# Results of a calculation of surface energy, work function and mean nearest-neighbour distance for films with (010) faces

In a series of VASP calculations with PBE, the surface energy, work function and mean nearest-neighbour distance were determined for 14 films with (010) faces, and the table summarizes the outcome.

| crystal | crystal structure | film | surface energy (J/m²) | work function (eV) | mean nearest-neighbour distance (Å) |
|---|---|---|---|---|---|
| TaNbN2(010) | Pmc2_1 | 5.7 Å | 1.62 | 4.45 | 2.00 |
| ScTiN2(010) | Pmmn | 8.8 Å | 1.11 | 2.65 | 2.10 |
| TiTa3NbC5(010) | Imm2 | 4.4 Å | 1.71 | 3.37 | 2.14 |
| Zr2NbN3(010) | Immm | 4.5 Å | 1.31 | 2.63 | 2.22 |
| Zr2HfN3(010) | Pmmn | 4.6 Å | 1.44 | 2.68 | 2.23 |
| PtIrSi2(010) | Pmc2_1 | 18.2 Å | 2.06 | 4.70 | 2.40 |
| ScNiSi(010) | Pnma | 8.0 Å | 1.83 | 4.03 | 2.44 |
| TiTaSi4(010) | Amm2 | 5.3 Å | 1.90 | 4.61 | 2.50 |
| Nb2Se3(010) | P2_1/m | 3.4 Å | 0.60 | 4.64 | 2.52 |
| RhRu3(010) | Pmmn | 4.3 Å | 2.45 | 5.06 | 2.54 |
| ZrPtGe2(010) | Pmn2_1 | 12.5 Å | 1.09 | 3.78 | 2.62 |
| NbWMo(010) | Fmm2 | 9.1 Å | 2.75 | 4.52 | 2.72 |
| TaWMo(010) | Cmmm | 6.8 Å | 3.10 | 4.70 | 2.75 |
| Sb4Te5Se(010) | C2/m | 6.3 Å | 0.40 | 4.83 | 2.84 |

The mean nearest-neighbour distance of Sb4Te5Se(010), 2.84 Å, is the largest in the set, whereas that of TaNbN2(010), 2.00 Å, is the smallest. A general tendency emerges from the data, in that a larger mean nearest-neighbour distance is usually found in crystals with a larger work function.

An exception to the trend appears when PtIrSi2(010) is compared with ZrPtGe2(010). The work function of PtIrSi2(010), 4.70 eV, is larger than that of ZrPtGe2(010), 3.78 eV, and still its mean nearest-neighbour distance is smaller, 2.40 Å against 2.62 Å. TaNbN2(010) and NbWMo(010) have nearly the same work function, 4.45 eV and 4.52 eV, but clearly different values of mean nearest-neighbour distance, namely 2.00 Å and 2.72 Å.